For 12 point defects in crystals that contain sulfur, the change in volume per atom and distance to the site's neighbours were calculated with r2SCAN+D3(BJ) in the unnamed plane-wave code and are given in the table.

\begin{tabular}{lrrrr}
\hline
crystal & crystal structure & defect & change in volume (\%) & mean distance to neighbours (Å) \\
\hline
Cd3SeS2 & I-4m2 & Br-doped, cell of 30 atoms & 1.901 & 2.853 \\
ReW3SeS7 & P3m1 & F-doped, cell of 36 atoms & -1.202 & 2.281 \\
Hf2TeSeS2 & P3m1 & Y-doped, cell of 24 atoms & 0.544 & 2.741 \\
SnSeS & P3m1 & N-doped, cell of 36 atoms & -1.133 & 2.245 \\
Bi3Te2S & P-3m1 & Se-doped, cell of 48 atoms & -0.554 & 2.888 \\
InSbTe2S & R3m & Br-doped, cell of 35 atoms & 3.016 & 3.134 \\
NbS2 & P6\_3/mmc & Se-doped, cell of 24 atoms & 0.856 & 2.617 \\
NbSn2Se3S3 & P3m1 & Te-doped, cell of 36 atoms & 1.138 & 2.823 \\
WMo3Se3S5 & Pm & Fe-doped, cell of 24 atoms & -0.273 & 2.377 \\
ZnGa2S4 & P-42m & Ag-doped, cell of 28 atoms & 1.672 & 2.461 \\
GaCuHg2S4 & I-4 & 10\% Ag & -0.599 & 2.527 \\
Pt3SnSe6S2 & P3m1 & 16.7\% Cl & 0.331 & 2.605 \\
\hline
\end{tabular}

A distance to the site's neighbours of 3.134 Å is calculated for Br-doped InSbTe2S, the largest value in the table. The smallest, 2.245 Å, belongs to N-doped SnSeS. Crystals with a larger distance to the site's neighbours tend to have a larger change in volume per atom as well. This does not hold for Se-doped Bi3Te2S and Ag-doped ZnGa2S4. The distance to the site's neighbours of Se-doped Bi3Te2S is larger, 2.888 Å against 2.461 Å, while its change in volume per atom is smaller, -0.554 % against 1.672 %. The mean distance to the site's neighbours is 2.921 Å for the 3 crystals that contain tellurium and 2.532 Å for all others in the table.